UPET was used to calculate the Debye temperature, bulk modulus, heat capacity at 300 K and elastic constant C44 of 13 crystals with the antifluorite structure with PET-OMAD-S, and the results were entered in the table.

| crystal | elastic Debye temperature (K) | bulk modulus (GPa) | isobaric heat capacity at 300 K (J/(K·mol of atoms)) | C44 (GPa) |
|---|---|---|---|---|
| Rb2Te | 121 | 12.40 | 26.0 | 5.55 |
| Rb2S | 156 | 19.29 | 25.5 | 6.25 |
| Ca2Ge | 270 | 32.53 | 24.7 | 14.46 |
| In2Au | 145 | 67.62 | 25.6 | 16.73 |
| Ca2Si | 361 | 41.87 | 24.1 | 19.01 |
| Na2O | 479 | 49.10 | 23.1 | 23.51 |
| Li2Se | 362 | 33.78 | 22.5 | 25.04 |
| Ru2P | 362 | 227.95 | 22.5 | 28.58 |
| Ga2Pt | 209 | 123.92 | 24.5 | 37.31 |
| Mg2Si | 536 | 51.65 | 22.9 | 40.43 |
| Al2Pd | 380 | 121.85 | 22.8 | 50.92 |
| Al2Pt | 308 | 133.09 | 22.9 | 52.62 |
| Al2Cu | 476 | 98.98 | 22.9 | 60.08 |

The crystals with the higher elastic constant C44 generally also had the higher bulk modulus. The tendency did not hold for Al2Cu and Ru2P. With a higher elastic constant C44 (60.08 GPa against 28.58 GPa), Al2Cu nevertheless had the lower bulk modulus of the two (98.98 GPa against 227.95 GPa). The tendency did not hold for Li2Se and In2Au either. Of the two, Li2Se had the higher elastic constant C44 (25.04 GPa, against 16.73 GPa for In2Au), and yet the bulk modulus of Li2Se, 33.78 GPa, was lower than the 67.62 GPa of In2Au.